The effective electron mass and effective hole mass of crystals of space group R3m

For 9 crystals of space group R3m, the effective electron mass and effective hole mass were computed with AK13 in VASP, and the results appear in the table. The atomic positions and cells came from an earlier relaxation with r2SCAN. No calculation was needed for the mean atomic mass, which followed from each formula.

```
crystal      mean atomic mass (u)  electron mass (mₑ)  hole mass (mₑ)
AlGa3InSb5                  95.98                0.04           0.114
AlGaIn2Sb4                 101.67                0.05           0.095
ZnAlSbTe                    85.43                0.21           0.269
AlGa3InN5                   42.10                0.22           0.686
AlGa3InP5                   50.58                0.23           0.424
Ga3B2P5                     38.57                0.31           0.315
B7Sb2As2P3                  40.14                0.38           0.370
SiC                         20.05                0.39           0.652
Al7Sb2As2P3                 48.23                0.48           0.371
```

The mean atomic mass and the effective electron mass tended to move in opposite directions in this table. Not every pair followed this tendency. Al7Sb2As2P3 had the higher mean atomic mass (48.23 u against 38.57 u for Ga3B2P5), yet its effective electron mass was larger: 0.48 mₑ against 0.31 mₑ. Among these crystals, Al7Sb2As2P3 had the largest effective electron mass, at 0.48 mₑ, and AlGa3InSb5 the smallest, at 0.04 mₑ. The 4 crystals that contain indium had a mean effective electron mass of 0.14 mₑ, the rest one of 0.35 mₑ.